8 point defects in crystals that contain niobium are listed below with their change in volume per atom and distance to the site's neighbours. All values were calculated with PET-OMat-S in UPET 0.3.1.

| crystal | crystal structure | defect | change in volume (%) | mean distance to neighbours (Å) |
|---|---|---|---|---|
| NbN | NiAs type | 12.5% P | 6.2 | 2.38 |
| TaNb | P4/nmm | 25% Hf | 2.7 | 3.01 |
| Ta3Nb3Ga4 | Amm2 | 12.5% Sn | 2.3 | 2.78 |
| TiNbAlC | P-6m2 | Hg-doped, cell of 32 atoms | 0.8 | 3.02 |
| Ta3Nb3As2P4 | Cm | 11.1% Hf | 0.7 | 2.61 |
| TaNbN2 | Pmm2 | 12.5% C | 0.6 | 2.24 |
| Nb4VSe8 | P6_3/mmc | P-doped, cell of 26 atoms | −0.2 | 2.46 |
| TaNbSb2 | Imm2 | 11.1% W | −0.4 | 2.79 |

No clear relation between the distance to the site's neighbours and the change in volume per atom is seen in this table. TaNbSb2 with 11.1% W sits at the bottom in change in volume per atom with −0.4 %. NbN with 12.5% P sits at the top with 6.2 %.